The table below lists the Young's modulus, density and mean nearest-neighbour distance of 12 crystals of space group I4/mmm, all calculated with PET-MAD-S 1.6 in UPET 0.3.1.

```
crystal        Young's modulus (GPa)  density (g/cm³)  mean nearest-neighbour distance (Å)
Al3In                             38              4.5                               2.9508
Na3P                              43              2.0                               2.9869
Ba2ZnH6                           71              4.7                               2.1530
Rb4SrMgZn2F12                     84              4.4                               2.1990
Ba3NiO4                           88              6.4                               2.2122
Mg2Cu5                            91              6.4                               2.5707
Cu5Ag3                           121              9.7                               2.6730
Y2Sc2InN5                        295              5.8                               2.2532
Ti2NbN3                          316              6.4                               2.1088
Zr2Ta3C5                         378             11.0                               2.2345
Hf2Ta3C5                         380             13.7                               2.2380
Ti2Ta3C5                         403             10.8                               2.1708
```

As a rule, Young's modulus and density move together in this table. A higher Young's modulus tends to come with a higher density, though not in every case. Compare Y2Sc2InN5 and Ba3NiO4. Y2Sc2InN5 has the higher Young's modulus, 295 GPa against 88 GPa. But its density, 5.8 g/cm³, is lower than the 6.4 g/cm³ of Ba3NiO4. A further exception is found with Ti2NbN3 and Cu5Ag3. Of the two, Ti2NbN3 has the higher Young's modulus, 316 GPa compared with 121 GPa for Cu5Ag3, but its density is lower, at 6.4 g/cm³ against 9.7 g/cm³.